This table gives calculated values of the c-axis thermal expansion coefficient at 300 K, minimum optical phonon frequency and entropy at 298 K for 8 crystals that contain gallium. The calculations used PET-OMAD-S as implemented in UPET.

| crystal | structure | c-axis thermal expansion coefficient at 300 K (×10⁻⁶/K) | min. optical phonon at Γ (cm⁻¹) | entropy at 298 K (J/(K·mol of atoms)) |
|---|---|---|---|---|
| GaSb | R-3m | -12.29 | 31.21 | 40 |
| Al2GaAs2P | P3m1 | 2.85 | 56.92 | 28 |
| Al2GaN3 | P3m1 | 3.56 | 143.98 | 13 |
| AlGa2N3 | P3m1 | 3.57 | 118.60 | 15 |
| GaAgO2 | R-3m | 4.11 | 80.09 | 22 |
| AlGa2Sb3 | P3m1 | 4.97 | 40.67 | 37 |
| Ga4SbAs3 | P3m1 | 8.89 | 38.69 | 36 |
| Ga2AsP | P3m1 | 11.51 | 60.16 | 31 |

Of the crystals in the table, Al2GaN3 has the highest minimum optical phonon frequency at 143.98 cm⁻¹, and GaSb has the lowest, at 31.21 cm⁻¹. On the whole, the crystals whose entropy at 298 K is higher are those whose minimum optical phonon frequency is lower. One counterexample is AlGa2Sb3, whose entropy at 298 K of 37 J/(K·mol of atoms) is higher than that of Ga4SbAs3 (36 J/(K·mol of atoms)), although its minimum optical phonon frequency, 40.67 cm⁻¹, is higher than the 38.69 cm⁻¹ of Ga4SbAs3. A mean minimum optical phonon frequency of 36.86 cm⁻¹ is found for the 3 crystals that contain antimony, against 91.95 cm⁻¹ for all other entries.